### Density of states near the Fermi level and distance to the site's neighbours for a set of cadmium-doped crystals

For each of 9 cadmium-doped crystals, the table lists the density of states near the Fermi level and distance to the site's neighbours. These are computed values, obtained with r2SCAN as implemented in the unnamed plane-wave code.

```
crystal,crystal structure,defect,DOS within 0.4 eV of the Fermi level (states/eV per atom),mean distance to neighbours (Å)
GaInTe2,R-3m,"Cd-doped, cell of 52 atoms",0.379,3.036
MoP,WC type,"Cd-doped, cell of 36 atoms",0.367,2.591
In2Ni3S2,R-3m,"Cd-doped, cell of 28 atoms",0.414,2.786
Cu2GeS3,Imm2,"Cd-doped, cell of 30 atoms",0.128,2.520
LuCu2O4,I4_1/a,"Cd-doped, cell of 28 atoms",0.132,2.185
La,fcc,"Cd-doped, cell of 27 atoms",1.570,3.635
NaAg2,P6/mmm,"Cd-doped, cell of 27 atoms",0.261,3.047
CaSi2,R-3m,"Cd-doped, cell of 24 atoms",0.171,3.001
Ti2In5,P4/mbm,"Cd-doped, cell of 28 atoms",0.653,3.049
```

The highest density of states near the Fermi level in the table belongs to Cd-doped La, at 1.570 states/eV per atom. The lowest belongs to Cd-doped Cu2GeS3, at 0.128 states/eV per atom. If one sorts the crystals by density of states near the Fermi level, the distance to the site's neighbours mostly increases along with it: a higher density of states near the Fermi level tends to come with a larger distance to the site's neighbours. The tendency does not hold for Cd-doped In2Ni3S2 and Cd-doped NaAg2. With 0.414 states/eV per atom against 0.261 states/eV per atom, Cd-doped In2Ni3S2 has the higher density of states near the Fermi level, but with 2.786 Å against 3.047 Å, its distance to the site's neighbours is smaller.